This table gathers 8 films with (10-10) faces and gives the minimum direct gap and electron affinity of each, as AM05 predicts them in SIESTA. The atomic positions and cell shapes are relaxed beforehand with PBEsol.

| crystal | crystal structure | film | minimum direct gap (eV) | electron affinity (eV) |
|---|---|---|---|---|
| BP(10-10) | wurtzite | 11.0 Å | 1.452 | 4.3 |
| BeO(10-10) | wurtzite | 7.0 Å | 6.144 | 1.3 |
| AlP(10-10) | wurtzite | 10.0 Å | 1.875 | 3.7 |
| SiGe(10-10) | wurtzite | 13.5 Å, H-capped | 0.778 | 3.4 |
| In6SbAs3P2(10-10) | P31m | 12.9 Å | 0.993 | 3.8 |
| AlSb(10-10) | wurtzite | 7.5 Å | 1.175 | 3.6 |
| AlAs(10-10) | wurtzite | 10.4 Å | 1.703 | 3.6 |
| Ga3AsP2(10-10) | – | 10 Å, As at the surface | 1.223 | 3.7 |

The largest minimum direct gap belongs to BeO(10-10) (6.144 eV) and the smallest to SiGe(10-10) (0.778 eV). In these crystals, the minimum direct gap does not follow the electron affinity in any clear way.